## Maximum shift of a host atom, defect formation energy and outward shift of the neighbours of titanium vacancies in crystals that contain nitrogen

The table lists 11 titanium vacancies in crystals that contain nitrogen with their maximum shift of a host atom, defect formation energy and outward shift of the neighbours. All values come from PET-OMat-S calculations run in UPET 0.3.1.

```
crystal,crystal structure,defect,max. shift of a host atom (Å),defect formation energy (eV),mean outward shift of neighbours (Å)
Zr3TiN4,Pm-3m,"Ti vacancy, cell of 31 atoms",0.14,2.103,0.144
Ti5SnN6,C2/m,"Ti vacancy (site 3 of 3), cell of 23 atoms",0.15,2.279,0.122
ScTiN2,Pmmn,"Ti vacancy, cell of 31 atoms",0.14,4.400,0.106
Hf2TiCN2,P-3m1,"Ti vacancy, cell of 23 atoms",0.10,3.338,0.099
ZrTi4N5,C2/m,"Ti vacancy (site 2 of 2), cell of 29 atoms",0.13,3.128,0.092
HfTi4N5,C2/m,"Ti vacancy (site 2 of 2), cell of 29 atoms",0.13,2.997,0.086
Ti2NbCN2,P3m1,"Ti vacancy (next to 6 N), cell of 23 atoms",0.08,3.457,0.082
Ti2CN,R-3m,"Ti vacancy (next to 3 C and 3 N), cell of 31 atoms",0.09,5.733,0.068
Ti3CN2,C2/m,"Ti vacancy (site 1 of 4), cell of 35 atoms",0.09,3.991,0.068
HfTi2N2O,I4mm,"Ti vacancy (next to 5 N and 1 O), cell of 29 atoms",0.14,1.290,0.061
TiN,I4/mmm,"Ti vacancy, −1% biaxial strain in the (001) plane, cell of 31 atoms",0.06,-0.404,0.027
```

The outward shift of the neighbours and the maximum shift of a host atom tend to move together. A larger outward shift of the neighbours usually comes with a larger maximum shift of a host atom. There can be exceptions. Compare the Ti vacancy in Hf2TiCN2 with the Ti vacancy in HfTi2N2O. The outward shift of the neighbours is 0.099 Å for the Ti vacancy in Hf2TiCN2 and 0.061 Å for the Ti vacancy in HfTi2N2O. The maximum shift of a host atom is 0.10 Å for the Ti vacancy in Hf2TiCN2 and 0.14 Å for the Ti vacancy in HfTi2N2O. So here the trend breaks, since the maximum shift of a host atom of the Ti vacancy in Hf2TiCN2 is smaller.

Each defect is neutral. The energy is for atoms swapped with the pure elements.